**Point defects in crystals that contain silicon: maximum atomic spin moment, change in volume per atom, distance to the site's neighbours and maximum gap near the Fermi level**

The table lists the maximum atomic spin moment, change in volume per atom, distance to the site's neighbours and maximum gap near the Fermi level of 9 point defects in crystals that contain silicon, calculated with PBEsol in the unnamed code.

```
crystal,crystal structure,defect,max. spin moment of an atom (μB),change in volume (%),mean distance to neighbours (Å),max. gap near the Fermi level (eV)
HfSiO4,I4_1/amd,"V-doped, cell of 48 atoms",0.71,1.16,1.7526,3.10
SiO2,rutile,"6.25% N, +1% biaxial strain in the (001) plane",0.53,0.52,1.8087,4.26
Y2Si2O7,C2/m,"B-doped, cell of 33 atoms",0.38,-1.74,1.4890,4.38
ZnSiO3,Imm2,5.56% N,0.45,0.58,1.8032,1.81
Mg2SiO4,P-3m1,12.5% N,0.49,1.76,1.7384,3.04
SiC,zinc blende,12.5% V,0.75,1.86,1.9449,1.46
ZnSi2SnO7,C2,"B-doped, cell of 33 atoms",0.31,-1.91,1.4736,2.69
Si3N4,P6_3/m,"Pd-doped, cell of 42 atoms",0.63,1.43,1.9846,2.50
SiGeO4,C2,"Bi-doped, cell of 36 atoms",0.17,4.39,2.1081,2.84
```

Of all entries, Bi-doped SiGeO4 has the largest change in volume per atom (4.39 %) and B-doped ZnSi2SnO7 the smallest change in volume per atom (-1.91 %). There is a tendency for the distance to the site's neighbours to be larger when the change in volume per atom is larger. The tendency does not hold for Mg2SiO4 with 12.5% N and SiO2 with 6.25% N. Although Mg2SiO4 with 12.5% N has a larger change in volume per atom (1.76 % against 0.52 %), its distance to the site's neighbours of 1.7384 Å is smaller than the 1.8087 Å of SiO2 with 6.25% N.